### Minimum direct gaps calculated for crystals of space group P-1

Calculated values of the minimum direct gaps are reported for 6 crystals of space group P-1. ABINIT 10.8.3 was used throughout, with PBEsol as the method. The values of the mean atomic mass follow from the formula of each crystal and are not computed quantities.

```
crystal    mean atomic mass (u)  minimum direct gap (eV)
LiV4BiO12                    34                    1.550
Li4SnO4                      23                    2.606
Li4TeO5                      24                    3.022
Li4GeO4                      18                    4.169
Li4SiO4                      13                    5.113
CsP2H5O8                     20                    5.524
```

The minimum direct gap ranges from 1.550 eV for LiV4BiO12 to 5.524 eV for CsP2H5O8. Crystals with a higher mean atomic mass tend to have a smaller minimum direct gap.

This tendency does not hold for Li4TeO5 and Li4SnO4. Although Li4TeO5 has the higher mean atomic mass of the two (24 u against 23 u), its minimum direct gap, 3.022 eV, is larger than that of Li4SnO4, 2.606 eV. The series Li4SiO4 5.113 eV, Li4GeO4 4.169 eV, Li4SnO4 2.606 eV differs by a single element taken from successive rows of one group, and the minimum direct gap falls at every step.